### Computed mean nearest-neighbour distance, energy above the bulk and layer spacing for a set of sheets that contain lead

The table below lists the mean nearest-neighbour distance, energy above the bulk and layer spacing of 7 sheets that contain lead, calculated with PBE+D3(BJ) in Quantum ESPRESSO.

| crystal | form | mean nearest-neighbour distance (Å) | energy above the bulk (J/m²) | layer spacing (Å) |
|---|---|---|---|---|
| PbI2 | 4 layers | 3.239 | 0.2 | 6.982 |
| SnPbI4 | 2 layers | 3.197 | 0.2 | 7.017 |
| HgPbTe2 | 3 layers | 2.906 | 0.4 | 8.274 |
| ZnPbTe2 | 3 layers | 2.762 | 0.3 | 8.390 |
| Sn2Pb2Se3S3 | 2 layers | 2.667 | 0.4 | 9.023 |
| SnPbO2 | 3 layers | 2.277 | 0.5 | 4.947 |
| PbO | 4 layers | 2.246 | 0.4 | 5.984 |

An inverse relation between energy above the bulk and mean nearest-neighbour distance is apparent. Crystals whose energy above the bulk is higher generally have a smaller mean nearest-neighbour distance, though not in every case. One departure from the trend concerns HgPbTe2 and ZnPbTe2. With 0.4 J/m² against 0.3 J/m², HgPbTe2 has the higher energy above the bulk, but its mean nearest-neighbour distance (2.906 Å) is larger than that of ZnPbTe2 (2.762 Å). The mean nearest-neighbour distance ranges from 2.246 Å for PbO to 3.239 Å for PbI2.